### Calculated effective electron mass, band gap and effective hole mass of crystals that contain scandium

This table holds calculated effective electron mass, band gap and effective hole mass for 13 crystals that contain scandium, obtained with WC in FLEUR MaX-R8.1. The geometries used here came from an earlier relaxation with PBE.

| crystal | electron mass (mₑ) | band gap (eV) | hole mass (mₑ) |
|---|---|---|---|
| YSc2InN4 (I-4m2) | 0.3 | 0.73 | 0.40 |
| ScBiSb2Te4Se2 (Pm) | 0.4 | 0.72 | 0.40 |
| YSc2InN4 (P2/m) | 0.3 | 0.75 | 0.40 |
| Sc4GaN5 (C2/m) | 0.3 | 0.40 | 0.43 |
| Y6ScInN8 (P2/m) | 0.2 | 0.46 | 0.43 |
| YScAl2N4 (Pmm2) | 0.4 | 0.78 | 0.44 |
| ScAlIn2N4 (P2/m) | 0.1 | 0.73 | 0.46 |
| Y2ScGaN4 (R-3m) | 0.3 | 0.56 | 0.55 |
| Sc2InBN4 (P3m1) | 0.2 | 1.04 | 0.55 |
| Sc2AlInN4 (P3m1) | 0.2 | 1.59 | 0.60 |
| YScAlInN4 (Pmm2) | 0.7 | 1.34 | 0.62 |
| ScAl2GaN4 (P3m1) | 0.3 | 2.73 | 0.65 |
| ScSbO4 (Cmmm) | 0.3 | 1.38 | 1.62 |

Of all entries, the band gap was largest for ScAl2GaN4 (2.73 eV) and smallest for Sc4GaN5 (0.40 eV). Crystals with a larger band gap mostly had a larger effective hole mass as well. YSc2InN4 (P2/m) and Y2ScGaN4 went against this. YSc2InN4 (P2/m) had the larger band gap, 0.75 eV against 0.56 eV, but its effective hole mass, 0.40 mₑ, was smaller than the 0.55 mₑ of Y2ScGaN4. The tendency also failed for YSc2InN4 (I-4m2) and Sc4GaN5. Here YSc2InN4 (I-4m2) was the crystal with the larger band gap, 0.73 eV compared with 0.40 eV, and still its effective hole mass was smaller than that of Sc4GaN5: 0.40 mₑ against 0.43 mₑ. The mean band gap was 1.43 eV for the 5 crystals that contain aluminium, against 0.76 eV for the rest. WC usually gives band gaps below the measured ones.